We start from 11 films that contain zirconium. For each of them the table gives the work function and mean nearest-neighbour distance, calculated at the LDA level with CP2K 2026.2.

```
crystal         crystal structure                     film  work function (eV)  mean nearest-neighbour distance (Å)
ZrGe(100)               NiAs type                    7.5 Å               4.312                                 2.65
Zr5Al6Ga9(100)                  –  10 Å, Al at the surface               4.435                                 2.69
ZrN(001)                rock salt                   13.7 Å               2.651                                 2.21
ScZr2(111)                      –   8 Å, Zr at the surface               4.603                                 3.06
ZrGa3(100)                      –  10 Å, Ga at the surface               4.438                                 2.69
ZrAlMoN3(110)                I4mm                    8.6 Å               3.381                                 2.02
ZrTiN(100)                 Pmn2_1                    4.8 Å               3.599                                 2.00
ZrNiSn(110)          half-Heusler                    6.4 Å               4.387                                 2.53
CaZrSi2(010)                    –   8 Å, Ca at the surface               3.819                                 2.61
ZrTiSi3Ge(100)                 C2                    4.3 Å               4.275                                 2.47
ZrGeSb(101)                P4/nmm                    3.5 Å               4.490                                 2.64
```

Of the crystals in the table, ScZr2(111) has the largest mean nearest-neighbour distance, 3.06 Å, and ZrTiN(100) has the smallest, 2.00 Å. In most cases, the crystal with the larger mean nearest-neighbour distance also has the larger work function. The tendency does not hold for Zr5Al6Ga9(100) and ZrGeSb(101). The mean nearest-neighbour distance of Zr5Al6Ga9(100) is larger, 2.69 Å against 2.64 Å, but its work function, 4.435 eV, is smaller than that of ZrGeSb(101), 4.490 eV.